### Crystals that contain tin: maximum atomic spin moment and density of states near the Fermi level

The numbers in this table are calculated, not measured: maximum atomic spin moment and density of states near the Fermi level for 9 crystals that contain tin, from PBE runs in SIESTA. Structures come from an earlier relaxation with PBEsol.

| crystal | max. spin moment of an atom (μB) | DOS within 0.2 eV of the Fermi level (states/eV per atom) |
|---|---|---|
| VGeSnC (P3m1) | 1.31 | 0.6 |
| MnNiRhSn (F-43m) | 3.77 | 0.7 |
| Ti2Si3Sn2C3 (P3m1) | 0.50 | 0.6 |
| FeSnBi2O6 (R3) | 3.57 | 0.3 |
| CrSn2 (P6_222) | 2.82 | 0.7 |
| Ba2RuSnO6 (P4/mmm) | 0.86 | 0.4 |
| Fe3Sn (P6_3/mmc) | 2.29 | 0.6 |
| Co3NiSn2 (Amm2) | 1.08 | 1.2 |
| Ti2Ta3Sn2C3 (P3m1) | 0.81 | 0.8 |

The maximum atomic spin moment runs from 0.50 μB for Ti2Si3Sn2C3 up to 3.77 μB for MnNiRhSn. There is no obvious pattern linking density of states near the Fermi level to maximum atomic spin moment among these crystals. If we group the 3 crystals that contain carbon on their own, their maximum atomic spin moment averages 0.87 μB. The others average 2.40 μB.